## Computed values: electron affinity, minimum direct gap and ionisation energy of films that contain tellurium

Below are 10 films that contain tellurium. For each, the electron affinity, minimum direct gap and ionisation energy were calculated. The calculations used r2SCAN in GPAW. Before these calculations, the structures had been relaxed with PBEsol.

| crystal | crystal structure | film | electron affinity (eV) | minimum direct gap (eV) | ionisation energy (eV) |
|---|---|---|---|---|---|
| GaInTe2(11-20) | R-3m | 4.2 Å | 4.763 | 0.596 | 5.4 |
| GeTe(11-20) | R3m | 12.5 Å | 4.043 | 0.711 | 4.8 |
| Cd5HgTe3Se3(010) | Cm | 13.4 Å | 4.330 | 1.237 | 5.6 |
| Cd4HgTe5(100) | Imm2 | 9.2 Å | 3.782 | 1.655 | 5.4 |
| NaLiGa2Te4(100) | I-4 | 16.9 Å | 3.778 | 1.768 | 5.5 |
| CdHgTeSe(11-20) | R3m | 4.5 Å | 3.735 | 1.802 | 5.5 |
| Zn2TeSe(110) | – | 8 Å, Te at the surface | 3.070 | 2.183 | 5.3 |
| ZnTe(110) | zinc blende | 17.2 Å | 3.175 | 2.187 | 5.4 |
| CdSnTeSe(11-20) | R3m | 4.3 Å | 3.512 | 2.222 | 5.3 |
| Zn2Cd2TeSe3(010) | Cm | 4.2 Å | 3.229 | 2.821 | 6.1 |

The minimum direct gap ranges from 0.596 eV for GaInTe2(11-20) to 2.821 eV for Zn2Cd2TeSe3(010). The minimum direct gap tends to fall as the electron affinity rises. It is mostly smaller where the electron affinity is larger. CdSnTeSe(11-20) and Zn2TeSe(110) break the tendency. With 3.512 eV, the electron affinity of CdSnTeSe(11-20) is larger than the 3.070 eV of Zn2TeSe(110). Its minimum direct gap, 2.222 eV, is larger than the 2.183 eV of Zn2TeSe(110).